Point defects in crystals that contain chlorine compared by maximum atomic spin moment, change in volume per atom and gap between filled and empty levels

The values of maximum atomic spin moment, change in volume per atom and gap between filled and empty levels in this table are calculated, not measured. They come from rev-vdW-DF2 runs in VASP 6.6.1 for 13 point defects in crystals that contain chlorine.

```
crystal    crystal structure                                            defect  max. spin moment of an atom (μB)  change in volume (%)  gap between filled and empty levels (eV)
SnCl2                   Pnma                        Ga-doped, cell of 24 atoms                              0.38                -0.848                                       0.4
Bi2BrClO2               P4mm                        Pb-doped, cell of 24 atoms                              0.17                 0.646                                       0.0
MgZnCl4                P-4m2                                          12.5% Se                              0.51                 2.524                                       0.7
CrCl3                    R-3                        Cd-doped, cell of 32 atoms                              2.82                 2.583                                       0.0
NbCl3O               P-42_1m                                             25% N                              0.57                 0.067                                       0.0
NiCl2                   R-3m  4.17% Se, −2% biaxial strain in the (0001) plane                              1.41                 0.022                                       0.0
CdCl2                   R-3m                        Ga-doped, cell of 36 atoms                              0.39                -0.211                                       0.2
PbHClO                  Pnma                        Sb-doped, cell of 32 atoms                              0.33                 0.405                                       0.5
AlClO                   Pmmn                         P-doped, cell of 24 atoms                              0.29                 5.496                                       0.1
CrInCl2O2               Pmm2                        Zn-doped, cell of 24 atoms                              2.63                 0.598                                       0.0
SbI3Cl8                  P-1                                          11.1% Se                              0.17                 1.525                                       0.1
BeCl2                   Ibam                                          12.5% Te                              0.45                 9.309                                       0.6
ReNCl4                    I4                         S-doped, cell of 24 atoms                              0.31                 5.272                                       0.0
```

The largest change in volume per atom here is 9.309 %, for BeCl2 with 12.5% Te. The smallest is -0.848 %, for Ga-doped SnCl2. These data show no clear trend of change in volume per atom with maximum atomic spin moment.